Table of band gaps, calculated with PBE in ABINIT 10.8.3, covering 19 crystals that contain chlorine. Before these runs the structures were relaxed with a different method, PBEsol. Mean atomic mass comes straight from the formula, not from the calculations.

```
crystal               structure  mean atomic mass (u)  band gap (eV)
Cs2InAgBr3Cl3              Fmm2                  83.5            0.4
Rb2NbCl6                  Fm-3m                  52.9            0.0
Rb2PbCl6                  Fm-3m                  65.6            1.2
K2SnCl6                   Fm-3m                  45.5            2.4
SrCl2                      Pnnm                  52.8            5.4
K2TaCl6                   Fm-3m                  52.4            0.0
Cs4HfPbCl12                R-3m                  74.6            1.7
SrTaP2Cl                   Ima2                  73.2            0.0
Cs2TiCl6                  Fm-3m                  58.5            2.3
Y2PCl3                   P4/mmm                  52.5            0.0
SrCl2                  fluorite                  52.8            5.5
Ca2CuCl2O2               I4/mmm                  35.2            0.0
LiH2ClO                    Cmcm                  12.1            5.7
CaBrCl                     P2/m                  51.8            4.8
Rb2TiCl6                  Fm-3m                  47.9            2.2
Cs6Cl4O                    R-3c                  86.8            2.3
Rb2SnCl6                  Fm-3m                  55.8            2.5
CsCl                  rock salt                  84.2            5.0
CsPbCl3        cubic perovskite                  89.3            2.0
```

Matching mean atomic mass does not mean matching band gap here. K2TaCl6 (52.4 u) has a band gap of 0.0 eV, SrCl2 (fluorite) (52.8 u) one of 5.5 eV. Sorting by mean atomic mass does not put the band gap in any recognisable order.